## Results for crystals of space group P3m1: mean nearest-neighbour distances

We calculate mean nearest-neighbour distances for 14 crystals of space group P3m1 with SevenNet-l3i5, running SevenNet, and list the results below. Mean atomic mass needs no calculation. The formula fixes it.

```
crystal      mean atomic mass (u)  mean nearest-neighbour distance (Å)
ScAl4BN6                       21                               1.8331
Al5GaN6                        24                               1.9105
RuMoN2                         56                               2.0987
ZnPbPN                         79                               2.2024
Zr4TaV3C4N4                    50                               2.2047
ZrNb3C2N2                      53                               2.2444
TiNi3PtSi                      75                               2.4089
MnFe2CoGe2                     62                               2.4269
MgHgS2                         72                               2.5081
AlGaSbAs                       73                               2.5349
Co2Cu2PtIr                    105                               2.5417
Hf3NbFe8                       90                               2.5793
K2Sn2CS                        60                               2.6912
AuPdSnSb                      136                               2.7948
```

AuPdSnSb has the largest mean nearest-neighbour distance in the table, at 2.7948 Å, and ScAl4BN6 the smallest, at 1.8331 Å. We see a general tendency for a higher mean atomic mass to go with a larger mean nearest-neighbour distance. ZnPbPN and K2Sn2CS do not fit the tendency. With the higher mean atomic mass (79 u against 60 u), ZnPbPN still has the smaller mean nearest-neighbour distance (2.2024 Å against 2.6912 Å).